## Films with (11-20) faces: calculated ionisation energy, band gap and electron affinity

Calculated values of ionisation energy, band gap and electron affinity are given below for 10 films with (11-20) faces. All were obtained with SCAN in GPAW 26.7.0. Relaxation of the structures had been carried out beforehand with r2SCAN.

```json
[
  {"crystal": "Cd2PCl(11-20)", "crystal structure": "P3m1", "film": "4.3 Å", "ionisation energy (eV)": 5.9, "band gap (eV)": 2.18, "electron affinity (eV)": 3.67},
  {"crystal": "Al3AsPN(11-20)", "crystal structure": "P3m1", "film": "7.3 Å", "ionisation energy (eV)": 5.5, "band gap (eV)": 1.69, "electron affinity (eV)": 3.82},
  {"crystal": "AlGaBAs3(11-20)", "crystal structure": "P3m1", "film": "9.6 Å", "ionisation energy (eV)": 5.2, "band gap (eV)": 0.85, "electron affinity (eV)": 4.36},
  {"crystal": "CdHgTeS(11-20)", "crystal structure": "P3m1", "film": "4.4 Å", "ionisation energy (eV)": 5.8, "band gap (eV)": 2.02, "electron affinity (eV)": 3.76},
  {"crystal": "AlGeP(11-20)", "crystal structure": "P3m1", "film": "9.8 Å", "ionisation energy (eV)": 5.3, "band gap (eV)": 0.55, "electron affinity (eV)": 4.71},
  {"crystal": "Al2GaAsP2(11-20)", "crystal structure": "P3m1", "film": "3.9 Å", "ionisation energy (eV)": 6.1, "band gap (eV)": 2.38, "electron affinity (eV)": 3.68},
  {"crystal": "Si5Sn(11-20)", "crystal structure": "P3m1", "film": "7.9 Å, H-capped", "ionisation energy (eV)": 4.9, "band gap (eV)": 1.42, "electron affinity (eV)": 3.45},
  {"crystal": "HgCdTe2(11-20)", "crystal structure": "P3m1", "film": "11.5 Å", "ionisation energy (eV)": 5.3, "band gap (eV)": 1.06, "electron affinity (eV)": 4.25},
  {"crystal": "GeC5(11-20)", "crystal structure": "P3m1", "film": "8.3 Å", "ionisation energy (eV)": 5.1, "band gap (eV)": 0.64, "electron affinity (eV)": 4.42},
  {"crystal": "Al2GaAs3(11-20)", "crystal structure": "P3m1", "film": "10.1 Å", "ionisation energy (eV)": 5.4, "band gap (eV)": 1.08, "electron affinity (eV)": 4.36}
]
```

At the ends of the range of the band gap stand Al2GaAsP2(11-20) (2.38 eV) and AlGeP(11-20) (0.55 eV). Crystals with a larger electron affinity tend to have a smaller band gap, though not without exceptions. One departure from this is found for CdHgTeS(11-20) compared with Si5Sn(11-20). The electron affinity is larger for CdHgTeS(11-20) (3.76 eV against 3.45 eV), but the band gap is larger (2.02 eV against 1.42 eV).